This entry covers 9 point defects in crystals that contain sulfur. Their change in volume per atom and substitution energy come from PET-OMat-S calculations run in UPET 0.3.1.

| crystal | crystal structure | defect | change in volume (%) | substitution energy (eV) |
|---|---|---|---|---|
| HgS | zinc blende | Si-doped, cell of 54 atoms | −0.37 | −0.75 |
| In2FeS4 | spinel | Cr-doped, cell of 28 atoms | 0.45 | −0.23 |
| Cd5Te4S | R3m | Al-doped, cell of 30 atoms | −0.77 | 0.30 |
| AlAgSeS | R3m | As-doped, +3% biaxial strain in the (0001) plane, cell of 28 atoms | 0.37 | 0.84 |
| Ag2HgGeTe3S | Cm | As-doped, cell of 32 atoms | −0.65 | 0.88 |
| Na3AuS2 | R-3c | Zn-doped, cell of 24 atoms | 0.71 | 0.93 |
| AlGa2InS6 | R3 | Ge-doped, cell of 30 atoms | 0.70 | 1.07 |
| Zn2GaCuS4 | I-42m | Si-doped, cell of 32 atoms | −0.67 | 1.26 |
| Cr2S3 | R-3 | As-doped, cell of 30 atoms | −0.09 | 1.46 |

Of all the crystals listed, As-doped Cr2S3 comes out with the highest substitution energy (1.46 eV), while Si-doped HgS has the lowest (−0.75 eV). Sorting the crystals by substitution energy does not bring any clear order into the change in volume per atom. The defects carry no charge, and the energies assume atoms are exchanged with the pure elements.